## Change in volume per atom and distance to the site's neighbours of point defects in crystals that contain tellurium

Table 1 lists the change in volume per atom and distance to the site's neighbours of 19 point defects in crystals that contain tellurium, calculated at the r2SCAN+D3(BJ) level with VASP.

```
crystal      crystal structure                      defect  change in volume (%)  mean distance to neighbours (Å)
Sb2Te2S                   C2/m                      25% Bi                  −3.3                             2.96
GaInTeSe                   R3m  As-doped, cell of 28 atoms                  −2.3                             2.43
Hf3Te2                  I4/mmm                    16.7% Ti                  −2.0                             3.05
TeSe                        P2                    8.33% Sb                  −1.7                             2.68
ZrTe2                CdI2 type  Ta-doped, cell of 27 atoms                  −1.6                             2.82
Ga4TeSe3                P6_3mc                    12.5% Ge                  −1.5                             2.67
Bi2TeI                    R-3m                      25% Cl                  −1.3                             2.83
Bi2Sb4Te9                P-3m1                     3.7% As                  −1.2                             2.98
AlGaIn2Te4                P3m1  Zn-doped, cell of 32 atoms                  −1.2                             2.61
CdHg6Te5Se2                R3m                      20% Sb                  −0.9                             2.78
BiSbTeSe2                  R3m                    14.3% Ti                  −0.8                             2.76
As2Te3                    R-3m  Si-doped, cell of 35 atoms                  −0.6                             2.81
TaMoTeS3                  P3m1   P-doped, cell of 24 atoms                  −0.1                             2.46
GaTe                     P-6m2  Br-doped, cell of 32 atoms                   0.1                             2.72
BiSbTe2Se                 C2/m                      25% Br                   0.8                             3.13
W4Te5S3                     Pm                      25% Ta                   0.8                             2.75
PtTeSe                    C2/m                    8.33% In                   1.8                             2.72
Cu2TeS                    P4mm                    12.5% Br                   2.3                             2.52
MoTeS                       Cm                      25% Bi                   7.5                             2.96
```

BiSbTe2Se with 25% Br shows the largest distance to the site's neighbours in the set, 3.13 Å, and As-doped GaInTeSe the smallest, 2.43 Å. The change in volume per atom and the distance to the site's neighbours do not appear to be related in any systematic way here. Separating the 4 crystals that contain antimony from the rest gives mean distances to the site's neighbours of 2.96 Å and 2.72 Å, respectively.